## Lattice parameter a, density of states near the Fermi level, Fermi velocity and formation energy of crystals of the CsCl type

Calculations with PBEsol, carried out in GPAW 26.7.0, yielded the lattice parameter a, density of states near the Fermi level, Fermi velocity and formation energy of the 9 crystals of the CsCl type shown in the table.

\begin{tabular}{lrrrr}
\hline
crystal & a (Å) & DOS within 0.2 eV of the Fermi level (states/eV per atom) & mean Fermi velocity (×10⁵ m/s) & formation energy (eV/atom) \\
\hline
ScCd & 3.48 & 1.06 & 3.28 & -0.3374 \\
GaCu & 3.01 & 0.35 & 10.51 & -0.0085 \\
AlGa & 3.26 & 0.40 & 16.16 & 0.0740 \\
GaAg & 3.23 & 0.36 & 11.50 & 0.0206 \\
NaS & 3.35 & 0.86 & 5.19 & -0.5000 \\
PdSn & 3.31 & 0.45 & 8.32 & -0.4023 \\
MnMo & 2.96 & 1.46 & 3.40 & 0.1351 \\
YAl & 3.56 & 0.35 & 5.44 & -0.4428 \\
ZrNi & 3.16 & 1.12 & 4.45 & -0.3728 \\
\hline
\end{tabular}

For the 3 crystals that contain gallium, the mean density of states near the Fermi level amounts to 0.37 states/eV per atom. For all others it is 0.88 states/eV per atom. A general tendency is observed for the Fermi velocity to fall as the density of states near the Fermi level rises. An exception is formed by AlGa and YAl: AlGa has the higher density of states near the Fermi level (0.40 states/eV per atom against 0.35 states/eV per atom), yet its Fermi velocity is higher (16.16 ×10⁵ m/s against 5.44 ×10⁵ m/s).